Using VASP 6.6.1 with TPSS, the minimum direct gaps were calculated for 7 crystals of space group I4/m, and the results are collected in the table below. The crystal structures used here had been relaxed beforehand with a different method, r2SCAN. It should be said that the mean atomic mass is taken from the formula and not from the calculations.

```
crystal,minimum direct gap (eV),mean atomic mass (u)
BaTiO3,2.89,46.6
TiSnO3,1.29,42.9
Sr2NbBiO6,2.23,57.3
Ca2NbBiO6,2.11,47.8
Ba2NbBiO6,2.31,67.3
SrTiO3,3.03,36.7
PbTiO3,2.31,60.6
```

Of the crystals in the table, SrTiO3 has the largest minimum direct gap, at 3.03 eV, and TiSnO3 has the smallest minimum direct gap, at 1.29 eV. In this table, there is no clear relation between the mean atomic mass and the minimum direct gap. The series Ca2NbBiO6 2.11 eV, Sr2NbBiO6 2.23 eV, Ba2NbBiO6 2.31 eV changes only one element, which moves down a group of the periodic table. The minimum direct gap increases at each step.